### Crystals of space group P-6m2 that contain platinum: volume per atom, formation energy and density

Calculations with r2SCAN in GPAW gave the volume per atom, formation energy and density listed here for 7 crystals of space group P-6m2 that contain platinum.

```
crystal,volume per atom (Å³),formation energy (eV/atom),density (g/cm³)
Au2PdPt,16.52,0.0048,17.475
Ni4PtGe,12.07,-0.0486,11.524
PtRu7,13.79,0.0063,13.583
CaCu4Pt,15.52,-0.3218,8.727
SrPt2PbO6,14.16,-1.1537,9.157
Co6NiPt,11.43,-0.0662,11.026
Fe6NiPt,12.69,-0.0159,9.631
```

- The density is highest for Au2PdPt (17.475 g/cm³) and lowest for CaCu4Pt (8.727 g/cm³).
- The density and the formation energy tend to rise together: a higher density usually goes with a higher formation energy.
- Au2PdPt and PtRu7 go against this tendency. The density of Au2PdPt is higher (17.475 g/cm³ against 13.583 g/cm³), yet its formation energy is lower: 0.0048 eV/atom against 0.0063 eV/atom.